### Maximum gap near the Fermi level and distance to the site's neighbours of point defects in crystals that contain aluminium: calculated values

Listed below are 8 point defects in crystals that contain aluminium together with their maximum gap near the Fermi level and distance to the site's neighbours. These quantities were computed with PBE+D3(BJ), and the calculations were run in CP2K 2026.2.

| crystal | crystal structure | defect | max. gap near the Fermi level (eV) | mean distance to neighbours (Å) |
|---|---|---|---|---|
| Al2GaSb2As | P3m1 | Te-doped, cell of 24 atoms | 0.259 | 2.7412 |
| AlIn4As5 | I-4m2 | 25% Mg | 0.281 | 2.6359 |
| Al2B3As5 | C2 | 16.7% Ge | 0.766 | 2.4582 |
| GaAlAs2 | P-4m2 | In-doped, cell of 32 atoms | 0.991 | 2.6170 |
| AlCuTe2 | I-42d | Zn-doped, cell of 32 atoms | 1.115 | 2.6351 |
| AlP | zinc blende | Ge-doped, cell of 32 atoms | 1.189 | 2.4359 |
| AlBN2 | P3m1 | 25% C, −1% biaxial strain in the (0001) plane | 1.836 | 1.8114 |
| CaAlF5 | C2/c | Pb-doped, cell of 28 atoms | 4.399 | 2.2494 |

The table shows a tendency for the maximum gap near the Fermi level to decrease as the distance to the site's neighbours increases, such that crystals with a larger distance to the site's neighbours mostly have a smaller maximum gap near the Fermi level. A counterexample is provided by Zn-doped AlCuTe2 and Al2B3As5 with 16.7% Ge. With a distance to the site's neighbours of 2.6351 Å, Zn-doped AlCuTe2 exceeds the 2.4582 Å of Al2B3As5 with 16.7% Ge in this respect, yet its maximum gap near the Fermi level is larger: 1.115 eV, as opposed to 0.766 eV for Al2B3As5 with 16.7% Ge. The largest distance to the site's neighbours in the table belongs to Te-doped Al2GaSb2As, with 2.7412 Å. The smallest distance to the site's neighbours is that of AlBN2 with 25% C, with 1.8114 Å. Taken as a group, the 4 crystals that contain arsenic reach a mean distance to the site's neighbours of 2.6131 Å. The mean for the rest of the table is 2.2830 Å.